### Maximum gap near the Fermi level and maximum atomic spin moment of point defects in crystals that contain zinc

We ran PBEsol calculations in VASP 6.6.1 on 15 point defects in crystals that contain zinc, and what you see in the table are the resulting maximum gap near the Fermi level and maximum atomic spin moment.

```json
[
  {"crystal": "Cs2MgZnF6", "crystal structure": "Fm-3m", "defect": "Li-doped, cell of 40 atoms", "max. gap near the Fermi level (eV)": 5.670, "max. spin moment of an atom (μB)": 0.058},
  {"crystal": "Zn2AlGa3O8", "crystal structure": "R-3m", "defect": "Zn-on-Ga antisite, cell of 28 atoms", "max. gap near the Fermi level (eV)": 2.350, "max. spin moment of an atom (μB)": 0.134},
  {"crystal": "ZnI2O6", "crystal structure": "P2_1", "defect": "12.5% Si", "max. gap near the Fermi level (eV)": 2.422, "max. spin moment of an atom (μB)": 0.167},
  {"crystal": "ZnS", "crystal structure": "wurtzite", "defect": "5.56% Sb", "max. gap near the Fermi level (eV)": 1.391, "max. spin moment of an atom (μB)": 0.233},
  {"crystal": "MgZnSi2N4", "crystal structure": "Pc", "defect": "Mg vacancy, cell of 31 atoms", "max. gap near the Fermi level (eV)": 3.105, "max. spin moment of an atom (μB)": 0.271},
  {"crystal": "Cs3ZnBr5", "crystal structure": "I4/mcm", "defect": "Ga-doped, cell of 36 atoms", "max. gap near the Fermi level (eV)": 2.048, "max. spin moment of an atom (μB)": 0.316},
  {"crystal": "Mg5Zn2O7", "crystal structure": "R-3m", "defect": "20% Li", "max. gap near the Fermi level (eV)": 2.810, "max. spin moment of an atom (μB)": 0.328},
  {"crystal": "Zn2PHO5", "crystal structure": "P-1", "defect": "12.5% Sb", "max. gap near the Fermi level (eV)": 2.093, "max. spin moment of an atom (μB)": 0.338},
  {"crystal": "Mg3Zn2CdO6", "crystal structure": "P3m1", "defect": "4.17% N", "max. gap near the Fermi level (eV)": 0.909, "max. spin moment of an atom (μB)": 0.368},
  {"crystal": "MgZnO2", "crystal structure": "Pm", "defect": "Mg vacancy (site 3 of 3), cell of 23 atoms", "max. gap near the Fermi level (eV)": 1.610, "max. spin moment of an atom (μB)": 0.376},
  {"crystal": "Mg3Zn2HgO6", "crystal structure": "C2", "defect": "N-doped, cell of 36 atoms", "max. gap near the Fermi level (eV)": 0.476, "max. spin moment of an atom (μB)": 0.396},
  {"crystal": "ZnGa2O4", "crystal structure": "spinel", "defect": "Au-doped, cell of 28 atoms", "max. gap near the Fermi level (eV)": 0.709, "max. spin moment of an atom (μB)": 0.468},
  {"crystal": "MnZnO3", "crystal structure": "R32", "defect": "La-doped, cell of 40 atoms", "max. gap near the Fermi level (eV)": 0.816, "max. spin moment of an atom (μB)": 2.548},
  {"crystal": "MnZnAl4Te8", "crystal structure": "C2", "defect": "Al interstitial, cell of 29 atoms", "max. gap near the Fermi level (eV)": 0.264, "max. spin moment of an atom (μB)": 3.976},
  {"crystal": "MgZn3O4", "crystal structure": "Cm", "defect": "Mn-doped, −2.4% biaxial strain in the (11-20) plane, cell of 32 atoms", "max. gap near the Fermi level (eV)": 0.341, "max. spin moment of an atom (μB)": 4.261}
]
```

The maximum gap near the Fermi level spans from 0.264 eV for the Al interstitial in MnZnAl4Te8 up to 5.670 eV for Li-doped Cs2MgZnF6. If you sort by maximum atomic spin moment, the maximum gap near the Fermi level mostly goes down, so a larger maximum atomic spin moment tends to come with a smaller maximum gap near the Fermi level. Not every crystal fits, though. The Mg vacancy in MgZnSi2N4 has a maximum atomic spin moment of 0.271 μB against 0.134 μB for the Zn-on-Ga antisite in Zn2AlGa3O8, but its maximum gap near the Fermi level, at 3.105 eV, is larger than the 2.350 eV of the Zn-on-Ga antisite in Zn2AlGa3O8. Going by the trend, Mg5Zn2O7 with 20% Li has the larger maximum atomic spin moment, 0.328 μB against 0.233 μB for ZnS with 5.56% Sb, so one would expect the usual ordering in maximum gap near the Fermi level. It does not hold here either, since 2.810 eV for Mg5Zn2O7 with 20% Li is larger than 1.391 eV for ZnS with 5.56% Sb.